**Computed band gap and elastic constant C44 of crystals of space group R-3m**

The following band gap and elastic constant C44 of 21 crystals of space group R-3m were calculated with SIESTA at the PBEsol level.

| crystal | band gap (eV) | C44 (GPa) |
|---|---|---|
| ZrSn3S8 | 0.429 | 22.29 |
| SrSi2 | 0.000 | 42.05 |
| YAlN2 | 0.568 | 114.10 |
| Sn2SeS | 0.000 | 52.72 |
| MgGeN2 | 2.077 | 131.78 |
| LiAg3O2 | 0.980 | 2.16 |
| Li4BrCl3 | 5.136 | 24.62 |
| KCrS2 | 1.026 | 39.68 |
| CsCrS2 | 0.716 | 38.34 |
| ZnAu3 | 0.000 | 32.37 |
| Ba2PI | 1.448 | 19.56 |
| GaP | 0.783 | 43.74 |
| AuPt | 0.000 | 31.51 |
| ZnAg3 | 0.000 | 31.44 |
| CaLi4CdSn2 | 0.000 | 13.60 |
| LiInAg6O4 | 0.549 | 1.26 |
| InPb | 0.000 | 5.44 |
| CdSnF4 | 2.115 | 33.64 |
| NaAsSe2 | 0.759 | 25.76 |
| Sc2In3N5 | 1.365 | 90.78 |
| CaLi4CdSi2 | 0.000 | 10.77 |

MgGeN2 has the highest elastic constant C44 in the table (131.78 GPa), and LiInAg6O4 has the lowest elastic constant C44 (1.26 GPa). Knowing the elastic constant C44 of a crystal here says little about its band gap. Averaged over the 3 crystals that contain nitrogen, the elastic constant C44 is 112.22 GPa, compared with 26.16 GPa for the rest.